For 12 crystals of four elements, the volume per atom and density were calculated with PET-MAD-S 1.6 using UPET 0.3.1, and the results are collected in the table below. The mean atomic mass is determined by the formula and does not depend on the calculations.

| crystal | structure | volume per atom (Å³) | mean atomic mass (u) | density (g/cm³) |
|---|---|---|---|---|
| LuNi2B2C | I4/mmm | 10.4 | 54 | 8.7 |
| Zr4HfC2N3 | Cm | 12.4 | 61 | 8.1 |
| BaHfBiP | R3m | 28.7 | 139 | 8.0 |
| Zn3HgTeSe3 | Cm | 25.8 | 95 | 6.1 |
| AlGaAg6F12 | R-3m | 13.9 | 49 | 5.8 |
| Li12Au4SO11 | Amm2 | 11.2 | 39 | 5.7 |
| MgZnHg2S4 | P3m1 | 23.5 | 77 | 5.5 |
| YScAl2N4 | R3m | 10.6 | 30 | 4.8 |
| Cs3BiSbBr9 | P3m1 | 39.1 | 103 | 4.4 |
| MgCd3SeS3 | P3m1 | 25.5 | 67 | 4.4 |
| Al3Ga2In3P8 | Cm | 22.3 | 51 | 3.8 |
| Rb4PdPtCl8 | I4/mmm | 32.2 | 66 | 3.4 |

There is a general tendency for the mean atomic mass to rise with the volume per atom: a larger volume per atom mostly goes with a higher mean atomic mass. Compare AlGaAg6F12 with LuNi2B2C: AlGaAg6F12 has the larger volume per atom (13.9 Å³ against 10.4 Å³) but the lower mean atomic mass (49 u against 54 u). At the top of the range for volume per atom is Cs3BiSbBr9, with 39.1 Å³. At the bottom is LuNi2B2C, with 10.4 Å³.